**The Debye temperature, density, Poisson's ratio and Young's modulus of crystals that contain zirconium**

Using PET-OMAD-S in UPET, we obtain the Debye temperature, density, Poisson's ratio and Young's modulus of 15 crystals that contain zirconium. The table below lists the results.

| crystal | structure | elastic Debye temperature (K) | density (g/cm³) | Poisson's ratio | Young's modulus (GPa) |
|---|---|---|---|---|---|
| Zr2Ti2C3N | R-3m | 771.3 | 6.119 | 0.2081 | 405 |
| ZrAlC2 | P4/mmm | 664.1 | 5.133 | 0.2716 | 267 |
| Zr2NbCN2 | I4mm | 643.5 | 7.507 | 0.2534 | 366 |
| Zr2Hf2Ti3N7 | R3m | 614.0 | 8.732 | 0.2557 | 365 |
| Zr2HfNbN4 | P-6m2 | 573.6 | 9.379 | 0.2610 | 357 |
| ZrCo2Si2 | I4/mmm | 559.1 | 6.703 | 0.2548 | 268 |
| Zr3HfSi8 | Amm2 | 522.0 | 5.782 | 0.2062 | 225 |
| ZrVWC2 | R3m | 484.0 | 9.728 | 0.2951 | 279 |
| Zr2Si2SeS | P4mm | 468.5 | 5.603 | 0.2357 | 186 |
| ZrWSi2 | Pmmm | 371.5 | 8.722 | 0.3217 | 180 |
| ZrHfTi2Si4 | Pmmm | 347.4 | 6.309 | 0.3469 | 115 |
| ZrIrSi3 | I4mm | 312.4 | 7.726 | 0.3785 | 116 |
| ZrZnIr2 | Heusler | 292.8 | 14.623 | 0.3530 | 187 |
| Zr4ZnAg | Cmmm | 230.5 | 7.398 | 0.3774 | 71 |
| ZrSnS4 | I-4 | 148.8 | 3.309 | 0.2653 | 16 |

The Poisson's ratio and the Debye temperature largely run against each other: a higher Poisson's ratio usually comes with a lower Debye temperature. Compared with Zr2Si2SeS, ZrAlC2 has a higher Poisson's ratio, 0.2716 against 0.2357, but a Debye temperature that is higher, 664.1 K against 468.5 K. With 0.2081 and 0.2062, the Poisson's ratio of Zr2Ti2C3N and Zr3HfSi8 is almost equal, while the Debye temperature is 771.3 K for Zr2Ti2C3N and 522.0 K for Zr3HfSi8. The mean Poisson's ratio is 0.2445 among the 4 crystals that contain nitrogen and 0.3006 among the others. ZrIrSi3 has the highest Poisson's ratio in the table, 0.3785, and Zr3HfSi8 has the lowest, 0.2062.